The table lists the bulk modulus, Fermi velocity, mean nearest-neighbour distance and degree of spin polarisation near the Fermi level of 8 crystals that contain nickel, calculated with PBEsol in VASP.

<table>
<tr><th>crystal</th><th>bulk modulus (GPa)</th><th>mean Fermi velocity (×10⁵ m/s)</th><th>mean nearest-neighbour distance (Å)</th><th>degree of spin polarisation (%)</th></tr>
<tr><td>CoNi2Cu (Pmm2)</td><td>211</td><td>2.443</td><td>2.427</td><td>69.5</td></tr>
<tr><td>Fe3Ni (Fm-3m)</td><td>207</td><td>2.048</td><td>2.434</td><td>63.1</td></tr>
<tr><td>Co3Ni (P4/mmm)</td><td>238</td><td>3.060</td><td>2.439</td><td>72.1</td></tr>
<tr><td>CoNiCu2 (Pmmm)</td><td>195</td><td>2.432</td><td>2.451</td><td>67.1</td></tr>
<tr><td>Ni2Pd (CdI2 type)</td><td>210</td><td>2.545</td><td>2.475</td><td>76.2</td></tr>
<tr><td>CoNiPt (I4mm)</td><td>246</td><td>3.207</td><td>2.494</td><td>65.7</td></tr>
<tr><td>ScNi3 (Cu3Au type)</td><td>165</td><td>2.159</td><td>2.583</td><td>42.7</td></tr>
<tr><td>Co2NiSn (P4/mmm)</td><td>195</td><td>1.516</td><td>2.589</td><td>77.0</td></tr>
</table>

CoNiPt had the highest bulk modulus, 246 GPa, and ScNi3 the lowest, 165 GPa. Crystals with a higher bulk modulus mostly had a higher Fermi velocity as well. Fe3Ni and CoNiCu2 went against this. Fe3Ni had the higher bulk modulus, 207 GPa against 195 GPa, but its Fermi velocity, 2.048 ×10⁵ m/s, was lower than the 2.432 ×10⁵ m/s of CoNiCu2. The mean bulk modulus was 217 GPa for the 5 crystals that contain cobalt, against 194 GPa for the rest.